Here are 9 crystals of space group Cmcm. The columns show effective electron mass, minimum direct gap and minimum optical phonon frequency. These are calculated values. The method is PBEsol, and the program is VASP.

```
crystal   electron mass (mₑ)  minimum direct gap (eV)  min. optical phonon at Γ (cm⁻¹)
VGaO4                  2.888                      3.2                           149.14
MgZr2O5                1.473                      4.4                            82.09
ScVO4                  1.067                      3.0                           131.15
MgZnHF3                0.920                      5.2                            84.65
BaO2                   0.873                      2.7                            91.45
Na2SnO3                0.393                      2.1                           106.10
CsAgCl2                0.365                      2.6                            32.23
CsCuCl2                0.336                      2.1                           −81.64
CsAg2Br3               0.320                      2.1                            13.33
```

A larger effective electron mass mostly goes with a larger minimum direct gap. The link is not strict. Not every pair fits. VGaO4 has the larger effective electron mass, 2.888 mₑ compared with 0.920 mₑ for MgZnHF3. Its minimum direct gap, 3.2 eV, is smaller than the 5.2 eV of MgZnHF3. The top value of the effective electron mass belongs to VGaO4: 2.888 mₑ. The bottom value belongs to CsAg2Br3: 0.320 mₑ. Group the crystals by whether they contain caesium. The 3 that do average 0.340 mₑ in effective electron mass. The others average 1.269 mₑ.

Look at the negative entries in this table. A negative frequency here stands for an imaginary one. An imaginary frequency means the structure is not stable in this form.